### The effective electron mass and minimum direct gap of crystals that contain hydrogen

The following table lists 7 crystals that contain hydrogen together with their effective electron mass and minimum direct gap, values that were obtained from mBJ calculations carried out in VASP. Structural relaxation had been performed earlier with r2SCAN, and the resulting crystal structures were used as they were. The mean atomic mass requires no calculation, since it is fixed by the chemical formula alone.

| crystal | electron mass (mₑ) | minimum direct gap (eV) | mean atomic mass (u) |
|---|---|---|---|
| CaGeH2O4 (I-42d) | 0.566 | 6.7 | 22.34 |
| LuGe3H3O6 (R3m) | 0.999 | 3.2 | 37.84 |
| ScGe3H3O6 (R3m) | 0.984 | 3.1 | 27.84 |
| KPH2SeO3 (Cm) | 0.867 | 6.0 | 24.88 |
| YGe3H3O6 (R3m) | 0.965 | 3.1 | 31.22 |
| GaInH6N2F6 (Cm) | 0.700 | 7.8 | 20.79 |
| KNaH4N2 (Pm) | 0.616 | 4.9 | 11.77 |

In most cases, a crystal whose mean atomic mass is higher than that of another also has the larger effective electron mass of the two, though some pairs depart from this pattern. CaGeH2O4 runs against this tendency: its mean atomic mass of 22.34 u is higher than that of GaInH6N2F6 (20.79 u), yet its effective electron mass, 0.566 mₑ, is smaller than the 0.700 mₑ found for GaInH6N2F6. The largest effective electron mass in the table is found for LuGe3H3O6, namely 0.999 mₑ, and the smallest for CaGeH2O4, namely 0.566 mₑ.